## Results for crystals of space group P4mm that contain nitrogen: lattice parameter a, density of states near the Fermi level and formation energy

Below are 7 crystals of space group P4mm that contain nitrogen with their lattice parameter a, density of states near the Fermi level and formation energy. All values come from PBE calculations run in the unnamed code.

| crystal | a (Å) | DOS within 0.2 eV of the Fermi level (states/eV per atom) | formation energy (eV/atom) |
|---|---|---|---|
| V2CrWN2 | 2.9055 | 0.50 | -0.6675 |
| Ta3Mo3N4 | 3.0438 | 0.34 | -0.7171 |
| Ta2CrWN2 | 3.0546 | 0.28 | -0.7381 |
| Nb2CrWN2 | 3.0646 | 0.33 | -0.7534 |
| Hf2CrWN2 | 3.1637 | 0.46 | -1.0746 |
| Hf3TiC2N2 | 3.2179 | 0.25 | -1.3305 |
| Ti2HgN2 | 3.9050 | 0.52 | -0.8241 |

The formation energy mostly runs against the lattice parameter a. A crystal whose lattice parameter a is larger usually has a lower formation energy. An exception appears with Ti2HgN2, whose lattice parameter a of 3.9050 Å exceeds that of Hf2CrWN2 (3.1637 Å). Its formation energy, -0.8241 eV/atom, is nevertheless higher than that of Hf2CrWN2, -1.0746 eV/atom. Among the 4 crystals that contain chromium, the lattice parameter a averages 3.0471 Å. The other crystals average 3.3889 Å.